The table below lists the surface energy and mean nearest-neighbour distance of 13 films with (110) faces. I calculate all values with r2SCAN in the unnamed code.

| crystal | crystal structure | film | surface energy (J/m²) | mean nearest-neighbour distance (Å) |
|---|---|---|---|---|
| InP(110) | zinc blende | 16.9 Å | 0.722 | 2.5399 |
| NiCu(110) | P4/mmm | 13.8 Å | 2.206 | 2.4481 |
| ZnCuAgPt(110) | Pmm2 | 8.9 Å | 1.171 | 2.6015 |
| MgZnO2(110) | P4/mmm | 8.5 Å | 0.950 | 2.1063 |
| Ti(110) | fcc | 17.2 Å | 2.020 | 2.8397 |
| AlAgSe2(110) | I-42d | 8.5 Å | 0.422 | 2.4119 |
| SiO2(110) | rutile | 6.0 Å | 1.100 | 1.6918 |
| GeO2(110) | rutile | 15.6 Å | 1.203 | 1.8506 |
| Li2S(110) | antifluorite | 4.0 Å | 0.542 | 2.3691 |
| Sc6As2S(110) | C2/m | 3.5 Å | 1.432 | 2.5895 |
| AlNi(110) | CsCl type | 4.0 Å | 1.840 | 2.4471 |
| InAs(110) | zinc blende | 8.7 Å | 0.561 | 2.6245 |
| HfO2(110) | P4_2/mnm | 6.9 Å | 0.989 | 1.9866 |

SiO2(110) has the smallest mean nearest-neighbour distance, 1.6918 Å, and Ti(110) the largest, 2.8397 Å. In this table, the surface energy does not follow the mean nearest-neighbour distance in any clear way.